### Table of mean nearest-neighbour distances for crystals of space group P3m1

This table gives calculated mean nearest-neighbour distances for 8 crystals of space group P3m1. The method is vdW-DF2, and the program is SIESTA. The mean atomic mass is not a calculated result. It follows directly from the formula.

```
crystal     mean atomic mass (u)  mean nearest-neighbour distance (Å)
ScAlN2                        25                                 1.99
GaAlN2                        31                                 1.96
HfTi2CN2                      52                                 2.22
GaSbN2                        55                                 2.11
MgZn3Se2S2                    55                                 2.47
La2LuScO6                     59                                 2.28
Zn3CdSe2S2                    66                                 2.49
Zn3HgSe2S2                    77                                 2.49
```

Crystals with a higher mean atomic mass mostly have a larger mean nearest-neighbour distance as well. The tendency does not hold for GaAlN2 and ScAlN2. The mean atomic mass of GaAlN2 is higher (31 u against 25 u), but its mean nearest-neighbour distance is smaller (1.96 Å against 1.99 Å). Not all of these crystals are necessarily accessible. Calculations like these cannot decide that, and some structures exist only on paper.